Point defects in crystals that contain sulfur and their maximum gap near the Fermi level and substitution energy

The maximum gap near the Fermi level and substitution energy of 8 point defects in crystals that contain sulfur are given below. Each value is a calculated result. The calculations used PBE in ABINIT.

| crystal | crystal structure | defect | max. gap near the Fermi level (eV) | substitution energy (eV) |
|---|---|---|---|---|
| LiScS2 | R-3m | P-doped, cell of 28 atoms | 1.28 | 3.02 |
| SrLi4S2Br2 | P4/mmm | Ag-doped, cell of 36 atoms | 2.67 | 1.66 |
| BaSeS | Cc | As-doped, cell of 24 atoms | 0.29 | 1.35 |
| MgHg4S5 | R3m | Sb-doped, cell of 30 atoms | 0.25 | 1.04 |
| SnPb2S3 | P-3m1 | Bi-doped, cell of 24 atoms | 0.28 | 0.96 |
| CsHSO4 | P2_1/c | F-doped, cell of 28 atoms | 3.04 | 0.35 |
| Al2CS | R3m | P-doped, −3.6% biaxial strain in the (0001) plane, cell of 28 atoms | 0.54 | 0.17 |
| Zn2HgS3 | P6_3mc | Al-doped, cell of 36 atoms | 0.45 | -1.49 |

In this table, the substitution energy and the maximum gap near the Fermi level show no clear relation. The substitution energy ranges from -1.49 eV to 3.02 eV. The low end is Al-doped Zn2HgS3. The high end is P-doped LiScS2.

All defects here carry no charge. The energies refer to exchange of atoms with the pure elements.